12 point defects in crystals that contain tellurium are listed below with their maximum shift of a host atom and density of states near the Fermi level. All values were calculated with PBEsol in VASP.

| crystal | crystal structure | defect | max. shift of a host atom (Å) | DOS within 0.4 eV of the Fermi level (states/eV per atom) |
|---|---|---|---|---|
| ZrTe | WC type | Zr vacancy, cell of 35 atoms | 0.057 | 0.428 |
| Y2TeSe | R-3m | Se vacancy, cell of 27 atoms | 0.078 | 0.530 |
| GaTe | rock salt | Te vacancy, cell of 31 atoms | 0.092 | 0.402 |
| CdPbTe2 | R-3m | Pb-on-Te antisite, cell of 28 atoms | 0.148 | 0.274 |
| PdTe | NiAs type | Pd interstitial, cell of 33 atoms | 0.183 | 0.515 |
| ScTe | P6_3/mmc | Te vacancy (site 2 of 2), cell of 31 atoms | 0.191 | 0.696 |
| PtTe2 | CdI2 type | Te-on-Pt antisite, cell of 27 atoms | 0.245 | 0.431 |
| PtTeSe | P2_1/m | Pt-on-Se antisite, cell of 24 atoms | 0.385 | 0.302 |
| BiSb3Te6 | Cm | Sb vacancy (site 2 of 3), cell of 29 atoms | 0.387 | 0.296 |
| GeSb2Te4 | R-3m | Te vacancy (next to 3 Sb and 3 Te), cell of 27 atoms | 0.466 | 0.520 |
| PtSnTe4 | P2/m | Pt interstitial, cell of 25 atoms | 0.548 | 0.417 |
| CuTe | – | Te-on-Cu antisite, sheet, cell of 32 atoms | 1.372 | 0.418 |

Across these crystals, the maximum shift of a host atom does not follow the density of states near the Fermi level in any clear way.